For 9 crystals that contain oxygen I calculated the birefringence, minimum direct gap and electronic permittivity with PBE, running the calculations in VASP 6.6.1. The results are in the table that follows.

```
crystal    structure  birefringence, extraordinary less ordinary index  minimum direct gap (eV)  electronic relative permittivity
NaLaTi2O6      Fm-3m                                             0.000                      1.8                             6.594
Li2ZrMoO6         R3                                            -0.015                      2.7                             5.518
Ca2ZrTiO6       I4/m                                             0.026                      2.9                             5.366
LiNbO3           R3c                                            -0.063                      3.6                             5.270
LaAgO2          R-3m                                            -0.046                      3.2                             4.724
Ca2ZrSnO6     P4/mmm                                             0.002                      2.9                             4.395
YAlO3            R32                                            -0.079                      4.2                             3.928
CO2           P6_322                                             0.065                      5.7                             3.076
RbLiSO4         P6_3                                             0.000                      5.4                             2.252
```

- The minimum direct gap ranges from 1.8 eV for NaLaTi2O6 to 5.7 eV for CO2.
- Crystals with a higher electronic permittivity mostly have a smaller minimum direct gap.
- Compare LiNbO3 with Ca2ZrSnO6. Although LiNbO3 has the higher electronic permittivity, 5.270 against 4.395, its minimum direct gap of 3.6 eV is larger than that of Ca2ZrSnO6, 2.9 eV.
- Averaged over the 3 crystals that contain zirconium, the minimum direct gap is 2.8 eV, compared with 4.0 eV for the remaining crystals.